**Calculated density, volume per atom and band gap of crystals that contain sulfur**

For 10 crystals that contain sulfur, the density, volume per atom and band gap given below were calculated with rVV10 using the unnamed plane-wave code.

```
crystal              density (g/cm³)  volume per atom (Å³)  band gap (eV)
W2Sn2Te3SeS4 (P3m1)              6.6                  24.9          0.000
HfWS4 (P-6m2)                    6.6                  20.4          0.000
ZrPtS4 (P2/m)                    5.4                  21.1          0.621
MoSnSeS3 (Pm)                    4.8                  22.6          0.000
TaSn4S10 (P-3m1)                 4.7                  22.9          0.000
TiSn2TeSeS4 (Cm)                 4.5                  25.2          0.000
Ge2Sn2TeS5 (P2_1)                4.1                  27.4          1.126
VMnP2S6 (C2)                     3.0                  20.0          0.895
SiPS3 (Pc)                       2.2                  23.2          1.604
AlSiS (R-3m)                     2.2                  21.9          1.097
```

Crystals that contain selenium, 3 in number, average a band gap of 0.000 eV, the others 0.763 eV. Density and band gap tend to move in opposite directions, a higher density mostly going with a smaller band gap. ZrPtS4 departs from this: its density is higher than that of TiSn2TeSeS4 (5.4 g/cm³ against 4.5 g/cm³), yet its band gap is larger (0.621 eV against 0.000 eV).

Some of these crystals exist only on paper, and calculations of this kind cannot show whether all of them can be made.